**Calculated density and volume per atom of crystals of space group F-43m**

The density and volume per atom given here for 7 crystals of space group F-43m come from LDA calculations in Quantum ESPRESSO. The mean atomic mass is taken from the formula, not from any calculation.

| crystal | density (g/cm³) | volume per atom (Å³) | mean atomic mass (u) |
|---|---|---|---|
| TiMnIrGe | 11.931 | 12.79 | 91.9 |
| HfMnIrGe | 14.672 | 14.10 | 124.6 |
| ZrMnIrGe | 11.976 | 14.25 | 102.8 |
| YInCu4 | 8.750 | 14.48 | 76.3 |
| ReTeS | 9.269 | 20.65 | 115.3 |
| MoTeS | 6.654 | 21.26 | 85.2 |
| HfTeS | 7.236 | 25.87 | 112.7 |

A higher density tends to go with a smaller volume per atom. HfMnIrGe and TiMnIrGe run against the tendency. HfMnIrGe has the higher density, 14.672 g/cm³ against 11.931 g/cm³, yet the larger volume per atom, 14.10 Å³ against 12.79 Å³. The higher density of HfMnIrGe follows from its mean atomic mass, 124.6 u against 91.9 u for TiMnIrGe, which outweighs its larger volume per atom.